**Calculated change in volume per atom and density of states near the Fermi level for point defects in crystals that contain nickel**

For 11 point defects in crystals that contain nickel I calculated the change in volume per atom and density of states near the Fermi level with PBE, using VASP 6.6.1. The results are in the table.

\begin{tabular}{lrrrr}
\hline
crystal & crystal structure & defect & change in volume (\%) & DOS within 0.4 eV of the Fermi level (states/eV per atom) \\
\hline
MnCo4Ni3 & P-4m2 & 16.7\% Cu & 0.5 & 1.183 \\
NiPt3Si4 & Pm & 16.7\% Ga & 1.5 & 0.363 \\
CoNiTe2 & P-3m1 & 8.33\% Sb & -0.4 & 0.778 \\
TaAl2Ni & I-4m2 & Co-doped, cell of 36 atoms & -0.2 & 0.751 \\
LaNi2As2 & P4/nmm & 12.5\% Si & -0.4 & 0.520 \\
CoNiSi2 & Pmm2 & 12.5\% Zn & 1.4 & 0.375 \\
ZrNi & Cmcm & Hf-doped, cell of 24 atoms & -0.3 & 0.838 \\
Al4NiCu2Ru & Cmmm & 25\% Pd & 1.2 & 0.373 \\
CoNi4Si10 & Immm & 25\% Cu & 2.5 & 0.287 \\
CoNi2Si6 & P-3m1 & 4.17\% In & 2.1 & 0.214 \\
Ni2Si & Pnma & 12.5\% Al & 0.5 & 0.431 \\
\hline
\end{tabular}

Of all the crystals in the table, MnCo4Ni3 with 16.7% Cu came out with the highest density of states near the Fermi level, 1.183 states/eV per atom, while CoNi2Si6 with 4.17% In came out with the lowest density of states near the Fermi level, 0.214 states/eV per atom. There was a general tendency for a higher density of states near the Fermi level to go with a smaller change in volume per atom. MnCo4Ni3 with 16.7% Cu and LaNi2As2 with 12.5% Si did not fit this. The density of states near the Fermi level of MnCo4Ni3 with 16.7% Cu was higher (1.183 states/eV per atom against 0.520 states/eV per atom), but its change in volume per atom was larger, 0.5 % against -0.4 %. For the 5 crystals that contain silicon, the density of states near the Fermi level averaged 0.334 states/eV per atom, compared with 0.741 states/eV per atom for the remaining ones.